**Crystals that contain bismuth: effective electron mass and mean nearest-neighbour distance**

This page collects effective electron mass and mean nearest-neighbour distance for 8 crystals that contain bismuth. All values come from PBE calculations in Quantum ESPRESSO.

| crystal | electron mass (mₑ) | mean nearest-neighbour distance (Å) |
|---|---|---|
| Zr4Co4BiSb3 (P-43m) | 1.72 | 2.644 |
| GaBiO3 (R-3c) | 0.45 | 2.078 |
| InFe2BiO6 (R3) | 1.35 | 2.025 |
| LaBiS3 (P3m1) | 0.55 | 2.841 |
| ScBiO3 (R3m) | 0.52 | 2.063 |
| Ba6Na2BiSbO12 (R-3) | 0.73 | 2.290 |
| ZrCoBi (half-Heusler) | 1.68 | 2.693 |
| SrCuBiSe3 (Cmcm) | 0.27 | 2.697 |

The effective electron mass does not follow the mean nearest-neighbour distance in any clear way here. A nearly equal mean nearest-neighbour distance (2.693 Å for ZrCoBi, 2.697 Å for SrCuBiSe3) does not bring a similar effective electron mass here, since the values are 1.68 mₑ and 0.27 mₑ.